The table below lists the transverse speed of sound, elastic constant C13 and volume per atom of 8 crystals that contain titanium, all calculated with PET-OMat-S in UPET.

| crystal | transverse speed of sound (km/s) | C13 (GPa) | volume per atom (Å³) |
|---|---|---|---|
| Ti4AlCoN2 (P-6m2) | 4.126 | 104.2 | 12.48 |
| Ti2Al2Cu (R3m) | 2.305 | 61.9 | 15.91 |
| TiNb3Al2Ru6 (P-3m1) | 3.347 | 150.4 | 15.06 |
| TiAlWMo (P4mm) | 2.910 | 137.4 | 15.89 |
| TiTaAg2 (P4/mmm) | 1.990 | 104.9 | 17.40 |
| TiNiSi4 (R-3m) | 3.957 | 72.7 | 14.84 |
| TiAl2Co (R-3m) | 2.958 | 65.4 | 14.51 |
| TiTaMo2 (P4/mmm) | 1.402 | 147.8 | 16.36 |

TiTaAg2 has the largest volume per atom in the table, at 17.40 Å³, and Ti4AlCoN2 has the smallest volume per atom, at 12.48 Å³. Crystals with a larger volume per atom tend to have a lower transverse speed of sound, though not necessarily without exceptions. The trend does not hold for TiNb3Al2Ru6 and TiAl2Co. Although the volume per atom of TiNb3Al2Ru6 is larger (15.06 Å³ versus 14.51 Å³), its transverse speed of sound (3.347 km/s) is higher than that of TiAl2Co (2.958 km/s). The mean volume per atom is 14.77 Å³ among the 5 entries that contain aluminium and 16.20 Å³ among those that do not.